Calculations with r2SCAN, carried out in the unnamed code, give the band gap and density of the 9 crystals that contain oxygen listed below. The mean atomic mass in the table is not a result of the calculations but follows from the formula.

| crystal | mean atomic mass (u) | band gap (eV) | density (g/cm³) |
|---|---|---|---|
| Ba3HfPb2O9 (P4/mmm) | 76.6 | 0.0 | 8.289 |
| Ba2Ti3PbO9 (P-3m1) | 51.3 | 2.2 | 6.783 |
| SnO2 (C222_1) | 50.2 | 2.8 | 3.663 |
| VWO5 (Amm2) | 45.0 | 0.0 | 5.980 |
| MgPd4O8 (R-3m) | 44.5 | 0.0 | 5.948 |
| ZrHfTi2O8 (C222) | 41.1 | 2.6 | 5.341 |
| Zr2TiO6 (C222) | 36.3 | 4.7 | 2.586 |
| Mg2GeSnO6 (C2/m) | 33.6 | 3.2 | 5.585 |
| Si3SnO8 (P1) | 27.6 | 4.4 | 2.429 |

A mean band gap of 3.5 eV is found for the 3 crystals that contain tin, compared with 1.6 eV for the others. A tendency can be seen for the density to be lower in crystals whose band gap is larger. Compared with MgPd4O8, Ba2Ti3PbO9 has the larger band gap (2.2 eV against 0.0 eV). Even so, its density is higher: 6.783 g/cm³ against 5.948 g/cm³.